The table below lists density of states near the Fermi level, lattice parameter b, band gap and mean nearest-neighbour distance for 7 crystals of space group Cmmm that contain nitrogen. All values are calculated, using LDA in CP2K 2026.2.

```
crystal   DOS within 0.2 eV of the Fermi level (states/eV per atom)   b (Å)  band gap (eV)  mean nearest-neighbour distance (Å)
TiSiN2F2                                                      0.412  7.3437           0.00                                1.875
SiPbN2F2                                                      0.391  7.4290           0.00                                1.885
ZrTi2N                                                        0.447  8.3377           0.00                                2.088
Ti4CN3                                                        0.344  8.3875           0.00                                2.089
ZrTi3N4                                                       0.405  8.5392           0.00                                2.108
ZrMo3N4                                                       0.564  8.5742           0.00                                2.135
Zr4CN3                                                        0.273  9.1005           0.00                                2.270
```

For lattice parameter b, Zr4CN3 is at the top with 9.1005 Å. TiSiN2F2 is at the bottom with 7.3437 Å. If you rank the crystals by mean nearest-neighbour distance and then by lattice parameter b, you get the same list both times.